Exercise: comparing mean nearest-neighbour distance and transverse speed of sound across crystals that contain tellurium

Here are 9 crystals that contain tellurium together with their mean nearest-neighbour distance and transverse speed of sound. These values are calculated, not measured: the method is Stillinger-Weber, and the program is LAMMPS.

```
crystal              mean nearest-neighbour distance (Å)  transverse speed of sound (km/s)
Zn2Cd2TeSe2S (Pmm2)                                 2.50                             2.412
Zn2HgTeSe2 (P3m1)                                   2.51                             1.893
Zn2HgTe2S (P3m1)                                    2.56                             1.878
Zn5Te4Se (Cm)                                       2.57                             2.102
Zn3Cd3Te4Se2 (Pm)                                   2.60                             2.077
Zn4HgTe5 (Imm2)                                     2.66                             1.746
Cd4HgTe3Se2 (R3m)                                   2.69                             1.860
ZnCd2HgTe4 (P-4m2)                                  2.75                             1.691
ZnCd2Hg3Te6 (P3m1)                                  2.75                             1.555
```

Now compare transverse speed of sound with mean nearest-neighbour distance. On the whole, the crystals with a higher transverse speed of sound are the ones whose mean nearest-neighbour distance is smaller. A departure from this is found for Zn5Te4Se and Zn2HgTeSe2. Although the transverse speed of sound of Zn5Te4Se is higher (2.102 km/s versus 1.893 km/s), its mean nearest-neighbour distance is larger (2.57 Å versus 2.51 Å).